## Product of resistivity and mean free path, basal-plane phonon-limited resistivity at 300 K and Debye temperature: results for crystals that contain hafnium

Below are 9 crystals that contain hafnium with their product of resistivity and mean free path, basal-plane phonon-limited resistivity at 300 K and Debye temperature. We computed them with r2SCAN, using the unnamed plane-wave code.

```
crystal	structure	resistivity × mean free path (×10⁻¹⁶ Ω m²)	basal-plane phonon-limited resistivity at 300 K (μΩ cm)	elastic Debye temperature (K)
HfTiCN	P3m1	13.146	44	586.0
ZrHfCN	P3m1	14.382	38	557.9
HfTa2C3	P-3m1	10.937	21	590.6
Zr2HfN3	P-3m1	7.387	17	601.0
ZrHfC2	P4/mmm	31.755	17	614.1
HfTiCN	P4/mmm	10.323	16	682.0
ZrHfN2	P4/mmm	6.583	15	570.6
ZrHfCN	P4/mmm	11.486	14	630.4
HfTi2C3	P-3m1	24.404	14	724.4
```

Across the table, the Debye temperature ranges from 557.9 K for ZrHfCN (P3m1) to 724.4 K for HfTi2C3. Crystals with a higher basal-plane phonon-limited resistivity at 300 K mostly have a lower Debye temperature.

Compare Zr2HfN3 and ZrHfN2. Zr2HfN3 has a higher basal-plane phonon-limited resistivity at 300 K (17 μΩ cm, against 15 μΩ cm for ZrHfN2), but a higher Debye temperature (601.0 K, against 570.6 K). The 3 crystals that contain titanium have a mean Debye temperature of 664.1 K. For the others, the mean is 594.1 K.